### Properties of point defects in crystals that contain cobalt: distance to the site's neighbours and change in volume per atom

For each of 15 point defects in crystals that contain cobalt, the table records the distance to the site's neighbours and change in volume per atom as calculated with MACE-MPA-0 in MACE.

```
crystal      crystal structure                      defect  mean distance to neighbours (Å)  change in volume (%)
Co3Sn2S2                  R-3m                      25% Sb                            2.727                   0.5
ZrCo2Si2                I4/mmm   W-doped, cell of 25 atoms                            2.939                  -2.7
CoNi3Si8                  Pmmm  Mn-doped, cell of 24 atoms                            2.352                   0.2
Co                         hcp                    4.17% Au                            2.582                   3.1
Co2Mo              cubic Laves  Pt-doped, cell of 24 atoms                            2.448                   2.5
Co2SiO4                 spinel  Al-doped, cell of 28 atoms                            1.818                   0.2
CoNiPt2                   Pmmm                    12.5% Al                            2.691                   0.5
MgCo2                 P6_3/mmc  Ni-doped, cell of 36 atoms                            2.459                   0.0
TiTaCo8Cu2                 R3m                    12.5% Au                            2.536                   6.3
Li2MnCoAs2               P-4m2                      25% Sn                            2.685                   5.0
ThCoSn                   P-62m  Ga-doped, cell of 27 atoms                            3.031                  -1.1
Ti3Co3SiGe2              P-62m                    16.7% As                            2.547                  -0.3
Co5PdPt4                P4/mmm                    12.5% Au                            2.701                   0.7
HfCoNiSi2                 C2/m  Au-doped, cell of 30 atoms                            2.425                   2.1
AlCoCu            half-Heusler  Mn-doped, cell of 24 atoms                            2.360                  -0.4
```

The change in volume per atom ranges from -2.7 % for W-doped ZrCo2Si2 to 6.3 % for TiTaCo8Cu2 with 12.5% Au. Within this set, knowing the distance to the site's neighbours of a crystal says little about its change in volume per atom.